The table lists the calculated basal-plane lattice thermal conductivity at 300 K and formation energy of 16 crystals that contain indium, obtained with PET-MAD-S 1.6 in UPET 0.3.1. The mean atomic mass follows from the formula and is not a calculated result.

```json
[
  {"crystal": "AlIn2AsP2", "structure": "P3m1", "basal-plane lattice thermal conductivity at 300 K (W/(m K))": 36, "mean atomic mass (u)": 65.58, "formation energy (eV/atom)": -0.4531},
  {"crystal": "Al3GaInN5", "structure": "R3m", "basal-plane lattice thermal conductivity at 300 K (W/(m K))": 106, "mean atomic mass (u)": 33.55, "formation energy (eV/atom)": -1.0635},
  {"crystal": "In2CuAgTe4", "structure": "I-4", "basal-plane lattice thermal conductivity at 300 K (W/(m K))": 3, "mean atomic mass (u)": 113.93, "formation energy (eV/atom)": -0.3733},
  {"crystal": "AlIn4As2P3", "structure": "R3m", "basal-plane lattice thermal conductivity at 300 K (W/(m K))": 22, "mean atomic mass (u)": 72.90, "formation energy (eV/atom)": -0.4162},
  {"crystal": "AlIn3N4", "structure": "P3m1", "basal-plane lattice thermal conductivity at 300 K (W/(m K))": 62, "mean atomic mass (u)": 53.43, "formation energy (eV/atom)": -0.4154},
  {"crystal": "GaIn5N6", "structure": "P3m1", "basal-plane lattice thermal conductivity at 300 K (W/(m K))": 54, "mean atomic mass (u)": 60.66, "formation energy (eV/atom)": -0.1752},
  {"crystal": "AlInAs2", "structure": "R3m", "basal-plane lattice thermal conductivity at 300 K (W/(m K))": 26, "mean atomic mass (u)": 72.91, "formation energy (eV/atom)": -0.4729},
  {"crystal": "Al2GaInN4", "structure": "P-42m", "basal-plane lattice thermal conductivity at 300 K (W/(m K))": 101, "mean atomic mass (u)": 36.82, "formation energy (eV/atom)": -0.9623},
  {"crystal": "InAlSb2", "structure": "R3m", "basal-plane lattice thermal conductivity at 300 K (W/(m K))": 15, "mean atomic mass (u)": 96.33, "formation energy (eV/atom)": -0.2351},
  {"crystal": "Al2GaIn2N5", "structure": "R3m", "basal-plane lattice thermal conductivity at 300 K (W/(m K))": 79, "mean atomic mass (u)": 42.34, "formation energy (eV/atom)": -0.7272},
  {"crystal": "AlIn2SbP2", "structure": "P3m1", "basal-plane lattice thermal conductivity at 300 K (W/(m K))": 32, "mean atomic mass (u)": 73.39, "formation energy (eV/atom)": -0.3387},
  {"crystal": "GaIn6P7", "structure": "R3m", "basal-plane lattice thermal conductivity at 300 K (W/(m K))": 39, "mean atomic mass (u)": 69.68, "formation energy (eV/atom)": -0.3785},
  {"crystal": "GaIn6Sb7", "structure": "R3m", "basal-plane lattice thermal conductivity at 300 K (W/(m K))": 11, "mean atomic mass (u)": 115.07, "formation energy (eV/atom)": -0.2290},
  {"crystal": "GaIn6As7", "structure": "R3m", "basal-plane lattice thermal conductivity at 300 K (W/(m K))": 15, "mean atomic mass (u)": 91.65, "formation energy (eV/atom)": -0.3757},
  {"crystal": "In5As3P2", "structure": "R3m", "basal-plane lattice thermal conductivity at 300 K (W/(m K))": 27, "mean atomic mass (u)": 86.08, "formation energy (eV/atom)": -0.3729},
  {"crystal": "AlIn5As2P4", "structure": "P3m1", "basal-plane lattice thermal conductivity at 300 K (W/(m K))": 16, "mean atomic mass (u)": 72.90, "formation energy (eV/atom)": -0.2582}
]
```

As a tendency, a lower basal-plane lattice thermal conductivity at 300 K is found together with a higher mean atomic mass. One exception is In5As3P2, whose mean atomic mass (86.08 u) is higher than that of AlIn5As2P4 (72.90 u) while its basal-plane lattice thermal conductivity at 300 K (27 W/(m K)) is higher than that of AlIn5As2P4 (16 W/(m K)). In the series GaIn6P7 39 W/(m K), GaIn6As7 15 W/(m K), GaIn6Sb7 11 W/(m K), one element moves down its group and the basal-plane lattice thermal conductivity at 300 K decreases at each step. In the table, the highest basal-plane lattice thermal conductivity at 300 K belongs to Al3GaInN5 (106 W/(m K)) and the lowest basal-plane lattice thermal conductivity at 300 K to In2CuAgTe4 (3 W/(m K)).